The density, minimum direct gap and mean nearest-neighbour distance shown in the table for 20 crystals of space group Cm are not measured but computed, using PBEsol as implemented in Quantum ESPRESSO. The mean atomic mass given in the table is not a result of the calculations but follows directly from the chemical formula.

| crystal | density (g/cm³) | minimum direct gap (eV) | mean nearest-neighbour distance (Å) | mean atomic mass (u) |
|---|---|---|---|---|
| AlB3PN3 | 2.783 | 0.895 | 1.57 | 17 |
| ScAl3N4 | 3.330 | 3.727 | 1.91 | 23 |
| YScAl4N6 | 3.777 | 2.725 | 1.93 | 27 |
| Zn2MoSiO7 | 4.619 | 2.327 | 1.75 | 33 |
| TaNbAl2O8 | 5.353 | 3.904 | 1.87 | 38 |
| YAl2InN4 | 4.853 | 1.936 | 1.96 | 39 |
| MgZnCdO3 | 5.264 | 0.805 | 2.00 | 42 |
| Mg6TeSe2S3 | 2.888 | 1.959 | 2.49 | 44 |
| Ga5BP6 | 4.096 | 1.458 | 2.19 | 45 |
| Al5GaSb2P4 | 3.455 | 0.615 | 2.41 | 48 |
| Y2AlIn3N6 | 6.961 | 0.646 | 2.18 | 53 |
| ZrTiPb2O6 | 7.936 | 2.734 | 2.01 | 65 |
| MgZn3Hg2S6 | 5.203 | 0.863 | 2.37 | 68 |
| Zr2Hf2SeS7 | 5.106 | 0.255 | 2.55 | 70 |
| Zn3HgSe2S2 | 5.804 | 0.424 | 2.38 | 77 |
| Al3GaSb4 | 4.574 | 0.768 | 2.65 | 80 |
| AlGaInSb3 | 5.230 | 0.288 | 2.67 | 96 |
| Cd4TeSe3 | 5.696 | 0.260 | 2.65 | 102 |
| Zn3CdTe4 | 5.775 | 0.973 | 2.65 | 102 |
| CdPbSe2 | 7.873 | 1.028 | 2.87 | 119 |

CdPbSe2 stands out with a mean nearest-neighbour distance of 2.87 Å, the largest in the table, while the mean nearest-neighbour distance of AlB3PN3, at 1.57 Å, is the smallest. A general trend links the two properties, in that a higher mean atomic mass usually comes with a larger mean nearest-neighbour distance. ZrTiPb2O6 and Mg6TeSe2S3 run against this tendency. ZrTiPb2O6 has the higher mean atomic mass (65 u against 44 u), while its mean nearest-neighbour distance of 2.01 Å is smaller than the 2.49 Å of Mg6TeSe2S3.